Computed lattice parameter c and elastic constant C33 of crystals with the wurtzite structure

The following 10 crystals with the wurtzite structure were calculated with LDA in GPAW. The table gives their lattice parameter c and elastic constant C33. The mean atomic mass is computed from the formula and is not an output of the calculations.

```
crystal  c (Å)  C33 (GPa)  mean atomic mass (u)
AlP       6.30     178.57                    29
BP        5.24     481.82                    21
SiC       5.03     563.79                    20
ZnO       5.14     243.14                    41
GaP       6.32     196.50                    50
BN        4.17    1099.24                    12
InP       6.74     140.54                    73
SiSn      6.90     144.47                    73
ZnS       6.13     166.54                    49
InN       5.65     241.78                    64
```

Crystals with a larger lattice parameter c tend to have a lower elastic constant C33, though not without exception. Compare GaP and ZnS: the lattice parameter c is 6.32 Å for GaP and 6.13 Å for ZnS, so GaP has the larger lattice parameter c. Its elastic constant C33 is nevertheless higher, at 196.50 GPa against 166.54 GPa. Moving down the group in BP 481.82 GPa, AlP 178.57 GPa, GaP 196.50 GPa, InP 140.54 GPa, the elastic constant C33 does not follow a monotonic course. At 1099.24 GPa, the elastic constant C33 of BN is the highest in the set. The elastic constant C33 of InP, 140.54 GPa, is the lowest.